Here we look at 12 films with (11-20) faces that contain antimony. Their surface energy, mean nearest-neighbour distance, ionisation energy and band gap, given in the table, come from calculations with r2SCAN carried out in VASP 6.6.1.

| crystal | crystal structure | film | surface energy (J/m²) | mean nearest-neighbour distance (Å) | ionisation energy (eV) | band gap (eV) |
|---|---|---|---|---|---|---|
| AlIn2Sb3(11-20) | P3m1 | 6.8 Å | 0.513 | 2.748 | 4.94 | 0.44 |
| In5Sb3As2(11-20) | R3m | 4.5 Å | 0.376 | 2.695 | 5.13 | 1.48 |
| AlBSbN(11-20) | P3m1 | 3.4 Å | 0.224 | 1.719 | 5.04 | 2.03 |
| InSb(11-20) | wurtzite | 4.6 Å | 0.351 | 2.788 | 5.23 | 1.61 |
| B5Sb2AsP2(11-20) | R3m | 3.4 Å | 0.889 | 1.950 | 5.61 | 1.56 |
| InBSb2(11-20) | P3m1 | 8.1 Å | 0.140 | 2.411 | 4.62 | 0.38 |
| Ga3In2SbAs4(11-20) | R3m | 4.2 Å | 0.457 | 2.465 | 5.34 | 1.71 |
| Al2GaSb3(11-20) | P3m1 | 6.5 Å | 0.651 | 2.659 | 5.04 | 0.27 |
| AlInSbP(11-20) | R3m | 8.6 Å | 0.632 | 2.467 | 5.31 | 1.39 |
| CdSiSbN(11-20) | P3m1 | 9.8 Å | 0.396 | 2.030 | 4.90 | 0.98 |
| AlIn2SbAs2(11-20) | P3m1 | 4.3 Å | 0.418 | 2.545 | 5.41 | 1.82 |
| InAlSb2(11-20) | R3m | 9.0 Å | 0.509 | 2.707 | 4.98 | 1.08 |

If we order the crystals by band gap, the ionisation energy mostly increases along the list, so a larger band gap tends to come with a higher ionisation energy. A case that runs against it is AlBSbN(11-20), whose band gap of 2.03 eV exceeds the 1.56 eV of B5Sb2AsP2(11-20), while its ionisation energy of 5.04 eV is lower than the value for B5Sb2AsP2(11-20), 5.61 eV. The same kind of reversal occurs for CdSiSbN(11-20) relative to Al2GaSb3(11-20). Here CdSiSbN(11-20) is the crystal with the larger band gap, 0.98 eV as opposed to 0.27 eV, while its ionisation energy turns out to be lower than that of Al2GaSb3(11-20) (4.90 eV against 5.04 eV). For the 4 crystals that contain arsenic, the ionisation energy averages 5.37 eV, whereas the remaining crystals have a mean of 5.01 eV.